### Elastic constant C33, longitudinal speed of sound and elastic constant C12 in a set of crystals that contain strontium

For 12 crystals that contain strontium the calculated elastic constant C33, longitudinal speed of sound and elastic constant C12 are given below. The calculations used MACE-MPA-0 and were run in MACE.

| crystal | C33 (GPa) | longitudinal speed of sound (km/s) | C12 (GPa) |
|---|---|---|---|
| SrPbO2 (P-3m1) | 174.67 | 3.8 | 77.6 |
| Sr6GaN5 (P6_3/mcm) | 118.70 | 4.7 | 46.4 |
| SrCuN (P6_3/mmc) | 137.79 | 4.7 | 75.3 |
| SrNbRu2Si2 (P4mm) | 84.80 | 4.7 | 80.2 |
| SrCdSn2O6 (R3) | 155.55 | 5.3 | 106.7 |
| Sr2NbPbO6 (P4/mmm) | 242.77 | 5.5 | 100.2 |
| SrZrSeO2 (P4/mmm) | 152.59 | 5.8 | 88.3 |
| SrCuO2 (P4/mmm) | 166.97 | 5.9 | 108.2 |
| SrHfSi3O9 (P-6c2) | 194.79 | 6.4 | 61.4 |
| SrCaRu2O6 (P4/mmm) | 241.48 | 6.4 | 146.0 |
| Sr2ZrSnO6 (P4/m) | 292.75 | 6.7 | 88.5 |
| Sr2ScTaO6 (P4/mmm) | 278.43 | 6.7 | 81.0 |

On the whole, the longitudinal speed of sound rises with the elastic constant C33: where the elastic constant C33 is higher, the longitudinal speed of sound is mostly higher too. The tendency does not hold for SrPbO2 and SrZrSeO2. Although SrPbO2 has the higher elastic constant C33, 174.67 GPa compared with 152.59 GPa, its longitudinal speed of sound of 3.8 km/s is lower than the 5.8 km/s of SrZrSeO2. Sr2NbPbO6 likewise does not follow the pattern when set beside SrCuO2. With 242.77 GPa against 166.97 GPa, its elastic constant C33 is higher, while its longitudinal speed of sound is lower: 5.5 km/s for Sr2NbPbO6 and 5.9 km/s for SrCuO2.